# A table of crystals that contain gadolinium with their density and minimum optical phonon frequency

The table covers 15 crystals that contain gadolinium. Its columns give the density and minimum optical phonon frequency, computed with SevenNet-l3i5 in SevenNet.

| crystal | structure | density (g/cm³) | min. optical phonon at Γ (cm⁻¹) |
|---|---|---|---|
| GdFeCoGe2 | I-4m2 | 8.5 | 107 |
| Gd2SeO | R-3m | 8.7 | 105 |
| Gd2O3 | R-3c | 7.7 | 104 |
| Gd2MnFeSi2 | P-4m2 | 7.3 | 98 |
| Gd2PSe | R-3m | 7.2 | 87 |
| KGdSeO | R3m | 5.3 | 81 |
| GdAlGa2O6 | Cm | 5.7 | 65 |
| GdNbSe4 | C2/c | 6.1 | 53 |
| GdCdHgPt | F-43m | 12.5 | 49 |
| GdY5 | Amm2 | 5.1 | 46 |
| Gd2BiN | P4/nmm | 9.3 | 35 |
| GdAgPb | P6_3/mmc | 10.2 | −71 |
| GdAlO3 | C2/m | 6.2 | −92 |
| Gd2I2NCl | P-4m2 | 6.4 | −181 |
| Gd2TiAlO6 | Fm-3m | 7.3 | −237 |

The density says little about the minimum optical phonon frequency here. The two do not follow each other in any clear way. A near match in density (7.2 g/cm³ for Gd2PSe, 7.3 g/cm³ for Gd2TiAlO6) does not mean a near match in minimum optical phonon frequency. Here it is 87 cm⁻¹ against −237 cm⁻¹. 3 crystals in the table contain aluminium. Their mean minimum optical phonon frequency is −88 cm⁻¹. The rest average 43 cm⁻¹. Of all the crystals here, GdFeCoGe2 has the highest minimum optical phonon frequency: 107 cm⁻¹. At the other end sits Gd2TiAlO6, with −237 cm⁻¹.

A word on the signs. The table lists imaginary frequencies as negative numbers. Any such value shows that this form of the structure is not stable.